## Computed formation energy, lattice parameter a and band gap for crystals of space group C2 that contain oxygen

The formation energy, lattice parameter a and band gap below are computed values. We got them with LAK in VASP, for 6 crystals of space group C2 that contain oxygen.

```json
[
  {"crystal": "K2GeSnO4", "formation energy (eV/atom)": -1.78, "a (Å)": 8.02, "band gap (eV)": 2.97},
  {"crystal": "K2GePbO4", "formation energy (eV/atom)": -1.80, "a (Å)": 8.02, "band gap (eV)": 3.30},
  {"crystal": "B3AsO6", "formation energy (eV/atom)": -2.25, "a (Å)": 7.06, "band gap (eV)": 5.15},
  {"crystal": "B3BiO6", "formation energy (eV/atom)": -2.35, "a (Å)": 7.15, "band gap (eV)": 4.29},
  {"crystal": "B3SbO6", "formation energy (eV/atom)": -2.35, "a (Å)": 7.17, "band gap (eV)": 4.50},
  {"crystal": "V4WMoO16", "formation energy (eV/atom)": -2.41, "a (Å)": 7.37, "band gap (eV)": 1.30}
]
```

Put the band gap next to the lattice parameter a. Mostly, when one goes up, the other goes down. But look at K2GePbO4 and V4WMoO16. K2GePbO4 has the larger band gap, 3.30 eV against 1.30 eV. Yet its lattice parameter a is larger: 8.02 Å against 7.37 Å. Take B3AsO6 7.06 Å, B3SbO6 7.17 Å, B3BiO6 7.15 Å. One element swaps for the next one down the group. The lattice parameter a has no steady trend. Split the table. The 3 crystals that contain boron have a mean lattice parameter a of 7.13 Å. The others have 7.80 Å.